Calculated effective electron mass, effective hole mass and minimum direct gap for crystals of space group P-43m

What follows is a table of 7 crystals of space group P-43m. The effective electron mass, effective hole mass and minimum direct gap in it were calculated at the revPBE level with FLEUR. The crystal structures were relaxed beforehand with PBEsol, not with the method used for these values. Only the mean atomic mass is not a result of the calculations, since it is just the formula weight divided by the number of atoms.

| crystal | electron mass (mₑ) | mean atomic mass (u) | hole mass (mₑ) | minimum direct gap (eV) |
|---|---|---|---|---|
| Mg4SnN4 | 0.13 | 30.2 | 2.411 | 0.884 |
| Mg4TiN4 | 3.13 | 22.3 | 1.329 | 2.738 |
| Mg4HfN4 | 0.38 | 36.9 | 1.242 | 2.819 |
| TaCu3S4 | 1.29 | 62.5 | 0.805 | 2.381 |
| Ag4SO | 0.40 | 79.9 | 0.462 | 0.895 |
| Cu4SO | 0.18 | 50.4 | 0.363 | 1.171 |
| Au4SO | 0.50 | 139.3 | 0.291 | 1.167 |

The effective hole mass ranges from 0.291 mₑ for Au4SO up to 2.411 mₑ for Mg4SnN4. Looking down the columns, crystals with a higher mean atomic mass usually show a smaller effective hole mass. Mg4SnN4 and Mg4TiN4 go against the trend. The mean atomic mass is higher for Mg4SnN4 (30.2 u versus 22.3 u), but the effective hole mass of Mg4SnN4 (2.411 mₑ) is larger than that of Mg4TiN4 (1.329 mₑ). If you take the 4 entries that contain sulfur, their effective hole mass averages 0.480 mₑ. For the others the average is 1.661 mₑ. The series Cu4SO 0.363 mₑ, Ag4SO 0.462 mₑ, Au4SO 0.291 mₑ swaps a single element for the next one down its group, but the effective hole mass neither rises nor falls all the way.